Crystals that contain selenium: density, mean nearest-neighbour distance and formation energy

The following table gives the density, mean nearest-neighbour distance and formation energy of 17 crystals that contain selenium, as calculated with PBEsol in VASP. Unlike the other columns, the mean atomic mass was derived from the formula of each crystal rather than calculated.

```
crystal              density (g/cm³)  mean nearest-neighbour distance (Å)  formation energy (eV/atom)  mean atomic mass (u)
Cs2ZnSeSO6 (R-3m)                4.8                                1.942                      -1.492                  48.9
Li2FeSe3 (Cmc2_1)                4.0                                2.366                      -0.569                  51.1
MgCuSe2 (Pmn2_1)                 4.5                                2.410                      -0.573                  61.4
ScAgSeS (Cc)                     4.4                                2.479                      -1.013                  66.0
V2Se5 (Pbam)                     5.2                                2.348                      -0.321                  71.0
ScGa2InSe6 (R3)                  5.6                                2.573                      -0.712                  77.3
AlCd2AgSe4 (I-42m)               5.4                                2.490                      -0.567                  84.4
Cd5TeSeS3 (R3m)                  5.3                                2.571                      -0.530                  86.5
Ag4Se3 (R-3m)                    7.9                                2.697                       0.020                  95.5
MgZnCd2Te3Se (P1)                5.3                                2.593                      -0.545                  97.0
Sn2Pb2SeS3 (Pm)                  6.8                                2.870                      -0.495                 103.4
ZrHf3Se8 (P2/m)                  7.2                                2.619                      -1.196                 104.9
Cd3SnTe2Se2 (Pmmm)               7.0                                2.930                      -0.353                 108.6
Zn2Hg2Te2SeS (P3m1)              6.8                                2.501                      -0.320                 112.3
ZnHg2PbSe4 (R3m)                 7.0                                2.617                      -0.294                 123.7
EuPbTeSe (R3m)                   7.7                                3.076                      -1.135                 141.4
Hg3PbTe3Se (P4/mmm)              9.5                                2.971                      -0.117                 158.8
```

Among these crystals, Li2FeSe3 had the lowest density (4.0 g/cm³) and Hg3PbTe3Se the highest (9.5 g/cm³). The density and the mean nearest-neighbour distance tended to rise together: where the density was higher, the mean nearest-neighbour distance was usually larger as well. This did not hold for V2Se5 and ScAgSeS. The density of V2Se5, 5.2 g/cm³, exceeded that of ScAgSeS, 4.4 g/cm³, but the mean nearest-neighbour distance of V2Se5 was smaller, at 2.348 Å against 2.479 Å. Averaged over the 4 crystals that contain lead, the density was 7.8 g/cm³, compared with 5.6 g/cm³ for the remaining crystals.